The table below lists the band gaps of 8 crystals that contain arsenic, as calculated with PW91 in Quantum ESPRESSO. The geometries entering these calculations come from an earlier relaxation with r2SCAN. The mean atomic mass is not a result of the calculations. It follows directly from the chemical formula. With PW91, calculated band gaps usually come out smaller than the measured values.

| crystal | mean atomic mass (u) | band gap (eV) |
|---|---|---|
| GaInAs2 (Cm) | 84 | 0.000 |
| AlBSbAs (R3m) | 59 | 0.000 |
| Cu3AsSe4 (I-42m) | 73 | 0.000 |
| Cu6SbAsSe8 (Amm2) | 76 | 0.000 |
| Tl3AsSe2S (Cm) | 125 | 0.735 |
| Tl3AsSe3 (R3m) | 132 | 0.773 |
| Tl3AsSeS2 (Cm) | 119 | 1.019 |
| Tl3AsS3 (R3m) | 112 | 1.088 |

Separating the 4 crystals that contain thallium from the others gives mean band gaps of 0.904 eV and 0.000 eV, respectively. In general, a larger band gap goes together with a higher mean atomic mass. An exception is Tl3AsS3. Its band gap of 1.088 eV exceeds the 0.735 eV of Tl3AsSe2S, but its mean atomic mass, 112 u, is lower than that of Tl3AsSe2S, 125 u.